The table lists 9 crystals of space group C2/m together with their longitudinal speed of sound, Debye temperature and Poisson's ratio, as calculated with EAM in LAMMPS 22 Jul 2025. The mean atomic mass is given by the formula of each crystal and is not an output of the calculations.

```
crystal	longitudinal speed of sound (km/s)	elastic Debye temperature (K)	Poisson's ratio	mean atomic mass (u)
WMo6	6.26	445.5	0.30	108.51
W5Mo2	5.44	394.2	0.28	158.73
Co2Cu	5.19	392.4	0.32	60.47
FeCo4	5.22	368.8	0.36	58.32
Ti2W5	5.10	368.4	0.28	144.99
Ni12PdPt2	4.85	356.5	0.33	80.06
Al5Ag	5.61	341.2	0.36	40.46
Fe5Ni2	4.77	326.3	0.37	56.66
Ni2AgAu	3.90	239.6	0.38	105.56
```

As a rough rule here, the higher the Debye temperature, the lower the Poisson's ratio. A case that breaks the pattern is Co2Cu next to Ti2W5. Its Debye temperature is higher, 392.4 K compared with 368.4 K, and still its Poisson's ratio is higher, 0.32 compared with 0.28. The Debye temperature barely separates FeCo4 from Ti2W5, at 368.8 K and 368.4 K, while the Poisson's ratio does, at 0.36 and 0.28.